### Calculated density and volume per atom of crystals that contain tin

For 11 crystals that contain tin, the density and volume per atom were calculated with r2SCAN using the unnamed plane-wave code, and the results are given in the following table.

```
crystal,structure,density (g/cm³),volume per atom (Å³)
SiGeSnCO8,Imm2,4.265,11.66
Si2Ge3Sn,Imm2,4.628,23.49
AlSn,WC type,4.894,24.72
SiGe2Sn,P-4m2,4.895,24.77
SiGe6Sn,Pm,5.072,23.84
Sn4Se5S3,Cm,5.160,25.90
Sr2SnBiP2,P4mm,5.276,29.63
GeSn2TeSe3,Cm,5.863,27.29
GeSn,NiAs type,6.588,24.11
Cd2SnO4,Imma,6.904,14.00
InCu6Sn,P-6m2,9.156,13.94
```

Within this table, the volume per atom showed no consistent dependence on the density. Density was calculated from the mean atomic mass and the volume per atom. Their ratio, in u per Å³, was multiplied by 1.6605 to convert it to g/cm³. The density ranged from 4.265 g/cm³ for SiGeSnCO8 to 9.156 g/cm³ for InCu6Sn. Splitting the table gave a mean density of 4.715 g/cm³ for the 4 crystals that contain silicon and of 6.263 g/cm³ for the others.